## Crystals that contain oxygen: computed elastic constant C44 and Debye temperature

The following table holds the elastic constant C44 and Debye temperature of 17 crystals that contain oxygen. All values come from calculations with MACE-MPA-0 in MACE.

```
crystal            structure  C44 (GPa)  elastic Debye temperature (K)
KHgAs3O6                  R3       4.70                            125
PbTiO3                  P4mm      32.95                            332
CdCo7O8                 P3m1      33.17                            394
Li2NbAsO6                 R3      13.48                            404
Ba2TaRuO6             P4/mmm      79.13                            419
YV2BiO8                  I-4      46.70                            425
Sr2FeBiO6              Fm-3m      67.03                            454
BaGe2PbO6              Fm-3m     134.14                            485
SrAs2O6                P-31m      41.43                            486
SrHfO3      cubic perovskite      83.69                            501
TaVO4                P-42_1m      84.08                            525
NbGeO4                  R-3m     125.79                            544
BaSrZrGeO6             F-43m      95.91                            546
Sr2TaAlO6             P4/mmm     101.12                            565
LuAl2GaO6                 R3      87.54                            576
ScFeO3                   R3c      69.04                            591
Y2Si3N4O3            P-42_1m      75.96                            679
```

The Debye temperature and the elastic constant C44 tend to move together: where the Debye temperature is higher, the elastic constant C44 is usually higher too. ScFeO3 departs from this tendency. Its Debye temperature is higher than that of BaGe2PbO6 (591 K against 485 K), but its elastic constant C44 is lower (69.04 GPa against 134.14 GPa). BaGe2PbO6 and SrAs2O6 have nearly the same Debye temperature (485 K and 486 K), but clearly different values of the elastic constant C44 (134.14 GPa and 41.43 GPa). Among the crystals, Y2Si3N4O3 reaches the highest Debye temperature with 679 K, while KHgAs3O6 shows the lowest Debye temperature with 125 K.